### Density and mean nearest-neighbour distance for crystals that contain zinc

Here are density and mean nearest-neighbour distance for 6 crystals that contain zinc. The calculations used Stillinger-Weber and were carried out in LAMMPS 22 Jul 2025. The mean atomic mass follows directly from the formula of each crystal.

| crystal | structure | mean atomic mass (u) | density (g/cm³) | mean nearest-neighbour distance (Å) |
|---|---|---|---|---|
| ZnCdTeSe | P3m1 | 96.1 | 5.73 | 2.5972 |
| Zn5Hg2Te6Se | Imm2 | 112.3 | 6.45 | 2.6177 |
| ZnCd3Se2S2 | Fmm2 | 78.1 | 5.20 | 2.4684 |
| ZnCd3Se2S2 | Cmm2 | 78.1 | 5.20 | 2.4730 |
| Zn3CdS4 | Cm | 54.6 | 4.30 | 2.3662 |
| ZnHg2Se3 | P3m1 | 117.2 | 7.44 | 2.5362 |

The mean nearest-neighbour distance ranges from 2.3662 Å for Zn3CdS4 to 2.6177 Å for Zn5Hg2Te6Se. Where the mean nearest-neighbour distance is larger, the density is usually higher too. ZnCdTeSe and ZnHg2Se3 run against this tendency. The mean nearest-neighbour distance of ZnCdTeSe is larger, at 2.5972 Å against 2.5362 Å. Yet its density is lower, at 5.73 g/cm³ against 7.44 g/cm³.